This entry covers 10 point defects in crystals that contain germanium. Their change in volume per atom and distance to the site's neighbours were calculated with LDA, using CP2K 2026.2.

```
crystal,crystal structure,defect,change in volume (%),mean distance to neighbours (Å)
Ca3GeO,Pm-3m,"S-doped, cell of 40 atoms",4.4,2.5120
GeSb2Te3S,R3m,"I-doped, cell of 28 atoms",3.4,3.0871
SiGe4,C2/m,16.7% Ga,0.4,2.3920
Ge2As2Te5,P-3m1,"In-doped, cell of 36 atoms",0.2,2.9863
Si3Ge,P3m1,25% As,0.0,2.4142
GeBi2Sb2Te7,P3m1,"Zr-doped, cell of 36 atoms",-0.3,2.9159
Si2GeC,I-42d,"As-doped, cell of 32 atoms",-0.3,2.3776
GeSn,Pm,12.5% P,-0.5,2.5125
Ge2SnTe2Se,P3m1,"P-doped, cell of 24 atoms",-1.8,2.6985
Si3Ge6SnPb2,P31m,"Ga-doped, cell of 36 atoms",-2.1,2.3952
```

I-doped GeSb2Te3S has the largest distance to the site's neighbours in the table, at 3.0871 Å. As-doped Si2GeC has the smallest, at 2.3776 Å. These data show no clear trend of distance to the site's neighbours with change in volume per atom.